Calculated values of formation energy, density of states near the Fermi level and volume per atom for crystals that contain tantalum

Using VASP, we computed the formation energy, density of states near the Fermi level and volume per atom of 7 crystals that contain tantalum at the PBEsol level. The results are listed in the table.

\begin{tabular}{lrrrr}
\hline
crystal & structure & formation energy (eV/atom) & DOS within 0.2 eV of the Fermi level (states/eV per atom) & volume per atom (Å³) \\
\hline
TaWN2 & P4/mmm & -0.497 & 0.487 & 10.276 \\
TiTaSi2 & P4/mmm & -0.305 & 0.585 & 16.335 \\
HfTaSi & Ima2 & -0.693 & 0.537 & 16.851 \\
TaWC & P3m1 & -0.383 & 0.327 & 12.947 \\
Ta4NbC5 & C2/m & -0.668 & 0.321 & 10.976 \\
TaHg3 & Cu3Au type & 0.303 & 0.319 & 19.419 \\
ScTaSiGe & Pmc2\_1 & -0.603 & 0.238 & 16.419 \\
\hline
\end{tabular}

The formation energy and the volume per atom vary largely independently of one another in the present data.